# Computed volume per atom and density of selected crystals that contain titanium

Listed below are the calculated volume per atom and density of 10 crystals that contain titanium. The calculations were done with PET-OMAD-S in UPET.

```
crystal     structure  volume per atom (Å³)  density (g/cm³)
Ba2ZrTiSe6      P-3m1                  26.1              5.6
TiSiO4          P-3m1                  20.2              1.9
Ti2SiO6            C2                  17.6              2.3
TiAl           P4/nmm                  16.2              3.8
Ti3SiO8            Pm                  15.4              2.7
TiZn        CsCl type                  14.9              6.3
Zr2TiMoN4       I-4m2                  10.7              7.4
TiTaC2           C2/m                  10.4             10.1
HfTiTaN3         P3m1                  10.4             12.0
Ti3WC4           R-3m                   9.9              7.8
```

In most cases, a larger volume per atom goes together with a lower density. The trend does not hold for Ba2ZrTiSe6 and Ti2SiO6. Although Ba2ZrTiSe6 has the larger volume per atom of the two (26.1 Å³ against 17.6 Å³), its density is higher than that of Ti2SiO6 (5.6 g/cm³ against 2.3 g/cm³).

Ba2ZrTiSe6 is denser than Ti2SiO6 despite its larger volume per atom. The reason is the mean atomic mass, 88.8 u compared with 24.4 u, and because density is this mass divided by the volume per atom, nothing else is needed to explain it. The largest volume per atom in the table belongs to Ba2ZrTiSe6, with 26.1 Å³, and the smallest volume per atom to Ti3WC4, with 9.9 Å³.